Crystals of space group C2/m that contain tellurium: calculated volume per atom and density

For 18 crystals of space group C2/m that contain tellurium, we calculated the volume per atom and density with PBEsol, using VASP, and the results are collected in the table below.

| crystal | volume per atom (Å³) | density (g/cm³) |
|---|---|---|
| Cs2TeSe4 | 34.50 | 4.9 |
| Bi4Te3 | 33.79 | 8.6 |
| Sn2Sb2Te5 | 32.24 | 6.4 |
| Pb5Te3Se2 | 31.44 | 8.3 |
| Sn2Pb2Te3Se | 30.92 | 7.5 |
| GaBiTe3 | 29.64 | 7.4 |
| Sn4Te2SeS | 27.84 | 6.3 |
| SnPb2TeS2 | 27.56 | 7.3 |
| Bi2P2Te3 | 26.94 | 7.6 |
| ZrPdTe4 | 26.31 | 7.4 |
| Pt3SnTe8 | 25.64 | 9.3 |
| Cd3Te2Se | 25.49 | 7.3 |
| IrTe2 | 23.59 | 10.5 |
| W5Te8 | 23.19 | 10.7 |
| Mg3Te2S | 22.90 | 4.4 |
| VCr2Te4 | 22.34 | 7.1 |
| Rh3Te4 | 21.42 | 9.1 |
| Ag2TeO3 | 18.34 | 5.9 |

The largest volume per atom in the table belongs to Cs2TeSe4 (34.50 Å³), and the smallest belongs to Ag2TeO3 (18.34 Å³). Sorting the crystals by density brings no visible order to their volume per atom. Density equals mean atomic mass over volume per atom, and when these are given in u and Å³ the conversion factor to g/cm³ is 1.6605. The 5 crystals that contain selenium have a mean volume per atom of 30.04 Å³, while the others average 25.68 Å³.